The table covers 16 point defects in crystals that contain nitrogen. Each row gives outward shift of the neighbours, maximum gap near the Fermi level and maximum shift of a host atom as calculated with PBEsol, using the unnamed code.

```
crystal     crystal structure                                                                                       defect  mean outward shift of neighbours (Å)  max. gap near the Fermi level (eV)  max. shift of a host atom (Å)
MgZnSi2N4                  Pc                                                   Si vacancy (site 1 of 2), cell of 31 atoms                                  0.25                               2.621                          0.290
Ge2SiN4                    Pm                                                   Si vacancy (site 2 of 2), cell of 41 atoms                                  0.10                               2.200                          0.205
Si3N4                   I-43d                                                                  N vacancy, cell of 55 atoms                                 -0.06                               2.155                          0.100
ScInN2                   P3m1  N vacancy (next to 3 In and 1 Sc), −2% biaxial strain in the (0001) plane, cell of 35 atoms                                 -0.10                               1.647                          0.135
ScAlN2                 Pna2_1                                                    N vacancy (site 1 of 2), cell of 31 atoms                                 -0.03                               1.542                          0.069
AlGa6InN8                  Pm                                                    N vacancy (site 8 of 8), cell of 31 atoms                                 -0.03                               1.524                          0.119
SiGe5N8                    Pm                                                    N vacancy (site 2 of 8), cell of 27 atoms                                 -0.09                               1.394                          0.221
SiGe3Sn2N8                R3m                                                          Sn-on-Ge antisite, cell of 28 atoms                                  0.09                               1.380                          0.106
ZrSi4GeN8                C2/m                                                          Zr-on-Ge antisite, cell of 56 atoms                                  0.12                               1.131                          0.143
ZrHf2Si3N8                 P1                                                    N vacancy (site 8 of 8), cell of 27 atoms                                 -0.08                               1.078                          0.163
MgGa2GeN4                 I-4                                                                 Mg vacancy, cell of 31 atoms                                  0.15                               0.998                          0.159
SiGeSnN4                   Cm                                                   Ge vacancy (6-fold site), cell of 27 atoms                                  0.09                               0.986                          0.246
Sc3InN4                I4/mmm                                            In-on-Sc antisite (site 1 of 2), cell of 40 atoms                                  0.06                               0.850                          0.075
Sc7AlN8                  C2/m                                                    N vacancy (site 2 of 4), cell of 31 atoms                                  0.08                               0.459                          0.124
AlGaPN                    R3m                                                           Al-on-P antisite, cell of 28 atoms                                 -0.23                               0.434                          0.588
Y3Sc4InN8                Pmmm                                           N vacancy (next to 4 Sc and 2 Y), cell of 31 atoms                                  0.08                               0.332                          0.119
```

The Si vacancy in MgZnSi2N4 has the largest maximum gap near the Fermi level in the table, 2.621 eV, and the N vacancy in Y3Sc4InN8 the smallest, 0.332 eV. In this table, the maximum gap near the Fermi level does not follow the outward shift of the neighbours in any clear way. The crystals that contain silicon (8 of them) have a mean maximum gap near the Fermi level of 1.618 eV, the others one of 0.973 eV.